Here 9 films that contain antimony are set side by side by their ionisation energy, minimum direct gap and electron affinity. Every value was computed with rSCAN using VASP. Before these calculations, the crystal structures had been relaxed with a different method, r2SCAN.

\begin{tabular}{lrrrrr}
\hline
crystal & crystal structure & film & ionisation energy (eV) & minimum direct gap (eV) & electron affinity (eV) \\
\hline
BSbO4(100) & I-4 & 7.2 Å & 6.904 & 3.46 & 3.608 \\
CaMg2Sb2(10-11) & P-3m1 & 17.7 Å & 5.204 & 1.27 & 4.060 \\
Al2GaSb2As(010) & Imm2 & 6.4 Å & 5.228 & 0.64 & 4.865 \\
GaSb(110) & zinc blende & 13.0 Å & 4.731 & 0.93 & 4.109 \\
InAlSb2(11-20) & P3m1 & 4.5 Å & 5.455 & 1.70 & 3.781 \\
NaSbO3(11-20) & R-3 & 10.7 Å & 7.399 & 2.66 & 4.739 \\
Al3Sb2As(010) & Imm2 & 6.4 Å & 5.440 & 0.51 & 5.024 \\
AlIn2Sb3(100) & I-4m2 & 9.1 Å & 4.904 & 1.05 & 3.936 \\
KSb2(010) & C2/m & 8.4 Å & 4.052 & 0.45 & 3.607 \\
\hline
\end{tabular}

There is a general trend linking the two properties. Crystals whose ionisation energy is higher mostly have a minimum direct gap that is larger too. Not every crystal follows suit. Although Al3Sb2As(010) exceeds AlIn2Sb3(100) in ionisation energy, with 5.440 eV against 4.904 eV, its minimum direct gap of 0.51 eV is smaller than that of AlIn2Sb3(100), which is 1.05 eV.